Calculated lattice parameter c and lattice parameter b of crystals of space group P2 that contain chlorine

The lattice parameter c and lattice parameter b of 8 crystals of space group P2 that contain chlorine in this table come from PBE+D3(BJ) calculations in GPAW.

```
crystal     c (Å)  b (Å)
TaSbCl8    6.5642  7.436
TaBiCl8    6.4958  7.616
ZrBr2Cl2   6.4345  7.640
YTaBr4Cl4  6.3794  7.661
TaAsCl8    6.3347  7.322
YTaCl8     6.2297  7.396
HfTiCl8    6.2064  7.291
HfVCl8     6.1843  7.184
```

The lattice parameter c and the lattice parameter b tend to rise together: a larger lattice parameter c mostly comes with a larger lattice parameter b. An exception: TaSbCl8 has a larger lattice parameter c than YTaBr4Cl4 (6.5642 Å against 6.3794 Å), while its lattice parameter b is smaller (7.436 Å against 7.661 Å).